Calculated minimum direct gaps for crystals that contain selenium

For 10 crystals that contain selenium I give here the minimum direct gaps. The values come from my own calculations with r2SCAN+D3(BJ), run in VASP. The structures used here had been relaxed beforehand with PBEsol, not with the method of the calculations themselves. Mean atomic masses are taken from the formula of each crystal. They are not calculated results.

| crystal | minimum direct gap (eV) | mean atomic mass (u) |
|---|---|---|
| ZnHgSe2 (P6_3mc) | 0.29 | 106 |
| Cd2HgSeS2 (P3m1) | 0.44 | 95 |
| Cd3HgSe4 (Pm) | 0.62 | 107 |
| MgCd5Se4S2 (P3m1) | 1.35 | 81 |
| Zn3CdSe4 (P3m1) | 1.48 | 78 |
| Zn5TeSe2S2 (Imm2) | 1.68 | 68 |
| SnSeS (P1) | 1.76 | 77 |
| MgZnSe2 (R3m) | 2.26 | 62 |
| MgCdSeS (P3m1) | 2.28 | 62 |
| Cd3Se3O10 (P2_1) | 3.76 | 46 |

On the whole, the minimum direct gap is smaller where the mean atomic mass is higher. The tendency does not hold for Cd3HgSe4 and ZnHgSe2: with 107 u the mean atomic mass of Cd3HgSe4 is higher than the 106 u of ZnHgSe2, while the minimum direct gap of Cd3HgSe4, 0.62 eV, is larger than that of ZnHgSe2, 0.29 eV. A mean minimum direct gap of 0.45 eV for the 3 crystals that contain mercury stands against a mean of 2.08 eV for all others.